## Films with (11-20) faces that contain tin: electron affinity, surface energy relative to the bulk and H2, band gap and ionisation energy

Calculations with PBE in the unnamed plane-wave code gave the electron affinity, surface energy relative to the bulk and H2, band gap and ionisation energy of 6 films with (11-20) faces that contain tin, which are collected in this table.

```
crystal         crystal structure             film  electron affinity (eV)  surface energy against bulk and H2 (J/m²)  band gap (eV)  ionisation energy (eV)
GeSn3(11-20)                 P3m1  9.1 Å, H-capped                   4.140                                       0.40           0.58                    4.72
Si2Sn(11-20)                 P3m1  6.2 Å, H-capped                   3.336                                       0.14           1.48                    4.81
SiGe4Sn(11-20)               P3m1  8.3 Å, H-capped                   3.636                                       0.24           0.90                    4.53
Ge3Sn(11-20)                  R3m  6.4 Å, H-capped                   3.751                                       0.33           0.91                    4.66
GeSn(11-20)                  R-3m  6.6 Å, H-capped                   3.980                                       0.29           0.73                    4.71
Si3Sn(11-20)                  R3m  8.1 Å, H-capped                   3.518                                       0.09           1.18                    4.69
```

In most cases, a larger band gap went with a smaller electron affinity. The tendency did not hold for Ge3Sn(11-20) and SiGe4Sn(11-20). Ge3Sn(11-20) had a band gap of 0.91 eV and an electron affinity of 3.751 eV, while SiGe4Sn(11-20) had 0.90 eV and 3.636 eV, so the larger band gap came with the larger electron affinity. Averaged over the 3 crystals that contain silicon, the band gap was 1.19 eV. For the rest it was 0.74 eV. Of the crystals in the table, Si2Sn(11-20) had the largest band gap, at 1.48 eV, and GeSn3(11-20) the smallest, at 0.58 eV.